Calculated ionisation energy, band gap and electron affinity of films that contain oxygen

Using GPAW 26.7.0 and revPBE, we obtained the ionisation energy, band gap and electron affinity of 14 films that contain oxygen, listed in the table that follows. All structures were taken from an earlier relaxation with PBEsol.

| crystal | crystal structure | film | ionisation energy (eV) | band gap (eV) | electron affinity (eV) |
|---|---|---|---|---|---|
| Zn2SeO(110) | – | 8 Å, O at the surface | 5.276 | 0.64 | 4.64 |
| Li2PdO2(010) | Immm | 7.6 Å | 3.804 | 1.05 | 2.75 |
| TiGeO4(010) | Cmmm | 12.9 Å | 7.618 | 1.43 | 6.18 |
| YCuO2(11-20) | R-3m | 5.3 Å | 3.278 | 1.64 | 1.64 |
| HfO2(010) | P2_1/c | 5.2 Å | 3.643 | 1.88 | 1.76 |
| TiO2(100) | P4_2/mnm | 6.9 Å | 7.630 | 2.07 | 5.55 |
| MgZnO2(11-20) | P3m1 | 4.9 Å | 5.576 | 2.33 | 3.25 |
| Ga2O3(0001) | R-3c | 4.5 Å | 6.013 | 2.50 | 3.51 |
| SiGeN2O(001) | P2_1 | 19.3 Å | 6.186 | 2.86 | 3.32 |
| ZrTiO4(100) | C2/m | 12.1 Å | 7.243 | 2.99 | 4.25 |
| YNbO4(001) | P2/c | 13.1 Å | 7.060 | 3.40 | 3.66 |
| ZrO2(001) | P2_1/c | 10.4 Å | 6.872 | 3.65 | 3.22 |
| ZrHfO4(010) | Pmmn | 3.6 Å | 5.922 | 3.69 | 2.23 |
| SiO2(100) | rutile | 10.5 Å | 8.280 | 4.70 | 3.58 |

As a rule, though not a strict one, the electron affinity increases along with the ionisation energy. One departure concerns ZrO2(001) and Zn2SeO(110). With 6.872 eV, ZrO2(001) has a higher ionisation energy than Zn2SeO(110) with 5.276 eV, but its electron affinity is smaller: 3.22 eV compared with 4.64 eV.